**A table of density and volume per atom for crystals of space group P6/mmm**

This table gives calculated density and volume per atom for 13 crystals of space group P6/mmm. The calculations used SCAN and were run in GPAW 26.7.0.

| crystal | density (g/cm³) | volume per atom (Å³) |
|---|---|---|
| Ti | 4.704 | 16.9 |
| SrGa2 | 4.912 | 25.6 |
| VB2 | 5.178 | 7.8 |
| SrSn2 | 5.532 | 32.5 |
| SrIn2 | 5.736 | 30.6 |
| ZrB2 | 6.121 | 10.2 |
| SrHg2 | 9.631 | 28.1 |
| HfB2 | 11.346 | 9.8 |
| TaB2 | 12.447 | 9.0 |
| KAu5 | 13.384 | 21.2 |
| RbAu5 | 13.571 | 21.8 |
| NaAu5 | 13.731 | 20.3 |
| SrAu5 | 14.056 | 21.1 |

Of all entries, SrAu5 has the highest density (14.056 g/cm³) and Ti the lowest density (4.704 g/cm³). Sorting by density leaves the volume per atom scattered without a visible pattern. The density follows from two numbers: the mean atomic mass and the volume per atom. Mass in u over volume in Å³, times 1.6605, gives g/cm³. Swapping one element for the next one down its group does not move the density the same way each time: NaAu5 13.731 g/cm³, KAu5 13.384 g/cm³, RbAu5 13.571 g/cm³.